Each row holds one of 16 crystals that contain sulfur. The columns give volume per atom and Poisson's ratio. The values come from calculations with r2SCAN+D4 in the unnamed code.

```
crystal     structure  volume per atom (Å³)  Poisson's ratio
CuInS2       P6_3/mmc                 22.49           0.4062
Ag3SI              R3                 23.15           0.3927
MgHg3S4          P3m1                 24.92           0.3828
MgZnCd2S4          Pm                 22.95           0.3576
InAgS2           R-3m                 19.66           0.3566
BaS2             C2/c                 29.41           0.3362
K3SI               R3                 42.59           0.3046
AlGaS3            R3c                 17.50           0.3017
Al2GaInS6          R3                 18.42           0.3012
Na2In3AgS6       C2/m                 20.29           0.2758
In2SeS          P-6m2                 28.30           0.2661
Na3SI           Pm-3m                 29.16           0.2445
CsS2O6           R-3m                 11.00           0.2415
Ga2SeS          P-6m2                 23.14           0.2413
Li3SI              R3                 20.95           0.2412
NaInS2           R-3m                 20.71           0.2409
```

In this table the volume per atom and the Poisson's ratio show no clear relation. Crystals that contain sodium number 3. Their Poisson's ratio averages 0.2537. The rest average 0.3177. The volume per atom hardly separates Ag3SI (23.15 Å³) from Ga2SeS (23.14 Å³). The Poisson's ratio does, at 0.3927 against 0.2413. Of the crystals in the table, CuInS2 has the highest Poisson's ratio, at 0.4062. The lowest Poisson's ratio belongs to NaInS2, at 0.2409.